The table below lists the mean nearest-neighbour distance and density of 13 crystals of space group P4/mmm that contain platinum, as I calculated them with PET-OMat-S in UPET. The mean atomic mass in the table is not a calculated result. It follows from the formula.

| crystal | mean atomic mass (u) | mean nearest-neighbour distance (Å) | density (g/cm³) |
|---|---|---|---|
| Fe9Ni2Pt | 67.92 | 2.4824 | 9.341 |
| MnFeNi5Pt | 74.92 | 2.5342 | 10.517 |
| Al6CoPtRu4 | 68.35 | 2.5703 | 8.450 |
| MnFe2NiPt2 | 102.58 | 2.6061 | 12.679 |
| CdPt5As | 166.10 | 2.6276 | 16.430 |
| Fe9PdPt2 | 83.27 | 2.6361 | 10.630 |
| NiPtRu2 | 113.98 | 2.6514 | 13.944 |
| TiAlPt2 | 116.25 | 2.6871 | 12.820 |
| Fe2Pd5Pt | 104.86 | 2.7437 | 11.832 |
| ZnAlPd5Pt | 102.44 | 2.7529 | 11.386 |
| Mn3FePt12 | 160.10 | 2.7631 | 17.659 |
| Cd3PtTeSe3 | 112.10 | 2.8246 | 8.002 |
| LuCd2Pt | 148.72 | 2.9138 | 11.825 |

Of the crystals listed, Mn3FePt12 has the highest density (17.659 g/cm³) and Cd3PtTeSe3 the lowest density (8.002 g/cm³). In most pairs of crystals, the one with the higher density also has the higher mean atomic mass. One deviation concerns Fe9PdPt2 and Cd3PtTeSe3: with 10.630 g/cm³ against 8.002 g/cm³, Fe9PdPt2 has the higher density, yet its mean atomic mass, 83.27 u, is lower than the 112.10 u of Cd3PtTeSe3. The volume per atom explains the result. For Cd3PtTeSe3 it is 23.26 Å³, for Fe9PdPt2 only 13.01 Å³, and this outweighs the heavier atoms of Cd3PtTeSe3, so Cd3PtTeSe3 is the less dense of the two. The mean atomic mass of Fe2Pd5Pt is 104.86 u and that of LuCd2Pt is 148.72 u, although the density of the two hardly differs (11.832 g/cm³ and 11.825 g/cm³).